The table lists the density and lattice parameter a of 9 crystals of space group P3m1 that contain selenium, calculated with AM05 in SIESTA. The mean atomic mass in the table is taken from the chemical formula, not from the calculations.

```
crystal       mean atomic mass (u)  density (g/cm³)   a (Å)
Hg2TeSe                     151.94             7.62  4.5432
AuSbSe2                     119.17             6.74  4.6837
AgSbSe2                      96.89             5.41  4.7183
Cd6Se5S                      91.78             5.52  4.2820
Cd4Se3S                      89.83             5.36  4.2878
ZnCd2HgSe2S2                 89.11             5.71  4.1799
CuSbSe2                      85.81             5.52  4.0514
MnZnSe2                      69.56             4.75  4.0946
Zn6Se5S                      68.27             5.15  3.9660
```

AgSbSe2 shows the largest lattice parameter a, 4.7183 Å, while Zn6Se5S shows the smallest lattice parameter a, 3.9660 Å. The lattice parameter a and the mean atomic mass generally rise together across the table. The tendency does not hold for AgSbSe2 and Hg2TeSe. The lattice parameter a of AgSbSe2 is larger, 4.7183 Å against 4.5432 Å, but its mean atomic mass, 96.89 u, is lower than that of Hg2TeSe, 151.94 u. The mean lattice parameter a is 4.0802 Å among the 3 crystals that contain zinc and 4.4277 Å among the others.